For each of 10 point defects in crystals that contain yttrium, the table gives distance to the site's neighbours, substitution energy and density of states near the Fermi level. The values come from calculations with PBEsol, carried out in the unnamed plane-wave code.

```
crystal    crystal structure                                                               defect  mean distance to neighbours (Å)  substitution energy (eV)  DOS within 0.4 eV of the Fermi level (states/eV per atom)
Y2BiO2                I4/mmm  F-doped, −0.75% biaxial strain in the (001) plane, cell of 25 atoms                             2.32                      0.07                                                      0.120
Y5Si3               P6_3/mcm                                           Pb-doped, cell of 32 atoms                             3.25                      0.53                                                      0.683
YAlRu3Si               P-6m2                                           Ti-doped, cell of 36 atoms                             3.25                      2.03                                                      0.906
YB4                   P4/mbm                                           Lu-doped, cell of 40 atoms                             2.79                      0.37                                                      0.115
YSi2                I4_1/amd                                           Zr-doped, cell of 30 atoms                             3.00                      0.84                                                      0.424
YGa3Pt                 I-4m2                                           Zn-doped, cell of 25 atoms                             2.48                      0.39                                                      0.424
YGe3                    Cmcm                                           Lu-doped, cell of 32 atoms                             2.97                      0.29                                                      0.328
YP                 rock salt                                           La-doped, cell of 32 atoms                             2.87                      0.47                                                      0.120
YRu2Si2               I4/mmm                                           Ca-doped, cell of 25 atoms                             3.21                      1.13                                                      0.497
Y2Al3SiSn                 Cm                                           Sb-doped, cell of 28 atoms                             2.95                     -0.18                                                      0.283
```

Mean distance to the site's neighbours: 3.13 Å for the 5 crystals that contain silicon, 2.69 Å for the rest. A larger distance to the site's neighbours mostly goes with a higher density of states near the Fermi level in this set. The tendency does not hold in every case. Compare Sb-doped Y2Al3SiSn and Zn-doped YGa3Pt: the former has the larger distance to the site's neighbours (2.95 Å against 2.48 Å), but its density of states near the Fermi level is lower (0.283 states/eV per atom against 0.424 states/eV per atom). The energies listed are for neutral defects, with the pure elements as the reservoir for exchanged atoms.